Table of shear modulus, transverse speed of sound, bulk modulus and density for crystals of space group P4/mmm

Here we collect 14 crystals of space group P4/mmm and list their shear modulus, transverse speed of sound, bulk modulus and density. All values were calculated with SevenNet-l3i5, using SevenNet.

| crystal | shear modulus (GPa) | transverse speed of sound (km/s) | bulk modulus (GPa) | density (g/cm³) |
|---|---|---|---|---|
| TiTaAl5Co | 26.91 | 2.16 | 125 | 5.77 |
| CaSnPb2 | 7.53 | 0.97 | 37 | 8.01 |
| HfCoPt6 | 77.94 | 2.04 | 236 | 18.69 |
| TiTaMo6 | 40.65 | 1.98 | 223 | 10.37 |
| CsLaBi2O7 | 25.65 | 1.96 | 58 | 6.67 |
| Fe5Co4Pt | 83.88 | 2.82 | 211 | 10.57 |
| FeSi2 | 61.77 | 3.53 | 194 | 4.94 |
| Ca2TiVO6 | 70.88 | 4.24 | 172 | 3.94 |
| Ti2MnFe | 52.08 | 2.82 | 227 | 6.55 |
| Mg4SiGe | 24.48 | 3.11 | 56 | 2.53 |
| NiPt2Sn | 50.60 | 1.83 | 181 | 15.04 |
| VCd2Ge | 10.01 | 1.13 | 67 | 7.83 |
| TiMoCN | 113.90 | 4.02 | 302 | 7.05 |
| Sr2FeBiO6 | 70.41 | 3.33 | 123 | 6.33 |

The transverse speed of sound runs from 0.97 km/s for CaSnPb2 up to 4.24 km/s for Ca2TiVO6. You will see that shear modulus and transverse speed of sound tend to rise together: where the shear modulus is higher, the transverse speed of sound is mostly higher as well. A counterexample is HfCoPt6, which has a higher shear modulus than Mg4SiGe (77.94 GPa against 24.48 GPa) and still a transverse speed of sound that is lower (2.04 km/s against 3.11 km/s).